Using the unnamed code with r2SCAN, we calculated the surface energy, mean nearest-neighbour distance and density of states near the Fermi level of 9 films with (111) faces, and the results are collected in the table.

| crystal | crystal structure | film | surface energy (J/m²) | mean nearest-neighbour distance (Å) | DOS within 0.2 eV of the Fermi level (states/eV per atom) |
|---|---|---|---|---|---|
| Th3Y(111) | Cu3Au type | 11.5 Å | 1.0 | 3.46 | 1.24 |
| La3In(111) | Cu3Au type | 5.9 Å | 0.8 | 3.33 | 1.26 |
| Sn(111) | fcc | 13.9 Å | 0.3 | 3.24 | 0.48 |
| Cu(111) | fcc | 10.3 Å | 1.6 | 2.51 | 0.30 |
| Al2Au(111) | antifluorite | 3.5 Å | 0.9 | 2.51 | 0.37 |
| Cu3Au(111) | Cu3Au type | 12.9 Å | 1.3 | 2.60 | 0.26 |
| GdPt3(111) | Cu3Au type | 9.4 Å | 1.6 | 2.85 | 0.82 |
| CoSi2(111) | fluorite | 9.3 Å | 1.7 | 2.29 | 0.65 |
| Co(111) | fcc | 8.1 Å | 2.4 | 2.41 | 0.72 |

Among all entries, Co(111) shows the highest surface energy (2.4 J/m²) and Sn(111) the lowest (0.3 J/m²). Crystals with a larger mean nearest-neighbour distance mostly have a lower surface energy, though there are exceptions. For GdPt3(111) (mean nearest-neighbour distance 2.85 Å, surface energy 1.6 J/m²) and Al2Au(111) (mean nearest-neighbour distance 2.51 Å, surface energy 0.9 J/m²), the tendency fails: the larger mean nearest-neighbour distance belongs to GdPt3(111), yet its surface energy is higher.